Listed are 12 crystals that contain boron with their longitudinal speed of sound, bulk modulus and density, all computed at the PET-OMat-S level in UPET 0.3.1.

```
crystal	structure	longitudinal speed of sound (km/s)	bulk modulus (GPa)	density (g/cm³)
Ga3InBBi5	R3m	2.9	36.74	7.1
Al2Ga3In4BSb10	C2	3.8	44.25	5.2
In2B2AsP3	Pm	4.6	63.22	4.7
Ga2B2Sb3P	Fmm2	4.9	72.58	5.4
TaGe2B	P3m1	4.2	93.78	8.0
Y4Sc2InBN8	Pm	6.1	114.73	5.0
InBPN	R3m	6.5	122.00	5.0
B3SbAsP	Cm	7.3	122.61	5.0
AlGa2BP2N2	Pm	7.6	123.12	4.0
Fe7CoB4	Cmm2	7.3	235.16	7.6
FeCoB2	Pbcm	7.9	270.17	7.2
FeCoB2	Pmn2_1	8.0	274.82	7.2
```

TaGe2B has the highest density in the table (8.0 g/cm³), AlGa2BP2N2 the lowest density (4.0 g/cm³). The density and the bulk modulus show no clear relation in this table. The density of Ga3InBBi5 (7.1 g/cm³) nearly matches that of FeCoB2 (Pmn2_1) (7.2 g/cm³), while the bulk modulus differs clearly, 36.74 GPa against 274.82 GPa. Mean density: 4.8 g/cm³ for the 5 crystals that contain phosphorus, 6.8 g/cm³ for the rest.